### Density of states near the Fermi level and maximum atomic spin moment calculated for films that contain aluminium

FLEUR MaX-R8.1 calculations at the WC level were carried out for 10 films that contain aluminium, and the resulting density of states near the Fermi level and maximum atomic spin moment are tabulated below. The crystal structures were relaxed beforehand with PBE.

```
crystal,crystal structure,film,DOS within 0.2 eV of the Fermi level (states/eV per atom),max. spin moment of an atom (μB)
MnAl2Cu(110),P4/mmm,8.0 Å,0.578,3.1
Al2FeNi3(110),–,"12 Å, Fe at the surface",0.665,3.0
Al3Fe2(0001),–,"12 Å, Fe at the surface",1.128,2.6
AlFe3(110),Fm-3m,8.1 Å,0.999,2.5
AlCo2Ni2Pt(001),–,"13 Å, Al at the surface",1.155,1.8
Al2GaCo3(100),–,"8 Å, Ga at the surface",1.058,1.3
Al2Co3Ge(100),–,"8 Å, Ge at the surface",0.998,1.2
Al2Co3Si(100),–,"8 Å, Si at the surface",0.931,1.2
AlCo(100),–,"8 Å, Al at the surface",1.021,1.1
Al2CoRh(110),P4/mmm,8.3 Å,0.521,0.4
```

The density of states near the Fermi level ranges from 0.521 states/eV per atom for Al2CoRh(110) to 1.155 states/eV per atom for AlCo2Ni2Pt(001). Within this set of crystals, the maximum atomic spin moment shows no evident dependence on the density of states near the Fermi level.